Using SIESTA at the LDA level, we obtain the band gap, electron affinity and ionisation energy for 12 films that contain gallium. The table below summarizes them. The crystal structures used here come from an earlier relaxation with PBE.

| crystal | crystal structure | film | band gap (eV) | electron affinity (eV) | ionisation energy (eV) |
|---|---|---|---|---|---|
| Al2GaAs3(100) | Imm2 | 8.1 Å | 1.140 | 4.19 | 5.33 |
| Ga3InSb4(11-20) | R3m | 6.7 Å | 0.160 | 4.57 | 4.73 |
| Al2GaInN4(100) | I-4 | 11.5 Å | 0.404 | 4.53 | 4.94 |
| GaAlAs2(100) | P-4m2 | 10.2 Å | 0.788 | 4.42 | 5.21 |
| GaAlN2(11-20) | P3m1 | 9.5 Å | 2.268 | 3.77 | 6.04 |
| AlGaO3(10-11) | R-3 | 12.2 Å | 2.383 | 4.94 | 7.32 |
| GaInAs2(11-20) | R3m | 8.4 Å | 0.922 | 4.20 | 5.12 |
| Al3GaSb4(11-20) | R3m | 11.0 Å | 0.578 | 4.24 | 4.82 |
| Ga2SbAs(11-20) | R3m | 8.5 Å | 0.770 | 4.09 | 4.86 |
| AlGa2As3(11-20) | P3m1 | 10.2 Å | 0.826 | 4.34 | 5.17 |
| GaCuSe2(110) | I-42d | 6.0 Å | 0.812 | 4.84 | 5.65 |
| AlGaAsN(11-20) | R3m | 3.5 Å | 2.131 | 3.43 | 5.56 |

Among these crystals, AlGaO3(10-11) has the highest ionisation energy, 7.32 eV, and Ga3InSb4(11-20) the lowest, 4.73 eV. The table shows a general tendency for the ionisation energy to rise as the band gap rises. Al2GaAs3(100) and GaCuSe2(110) depart from the trend. With a band gap of 1.140 eV, Al2GaAs3(100) exceeds GaCuSe2(110) (0.812 eV), yet the ionisation energy of Al2GaAs3(100), 5.33 eV, is lower than that of GaCuSe2(110), 5.65 eV. A comparison of GaInAs2(11-20) with GaAlAs2(100) gives one more exception. The band gap is larger for GaInAs2(11-20) (0.922 eV) than for GaAlAs2(100) (0.788 eV), but the ionisation energy is lower for GaInAs2(11-20) (5.12 eV) than for GaAlAs2(100) (5.21 eV). Averaged over the 3 crystals that contain antimony, the ionisation energy is 4.80 eV. For the rest of the table it is 5.59 eV.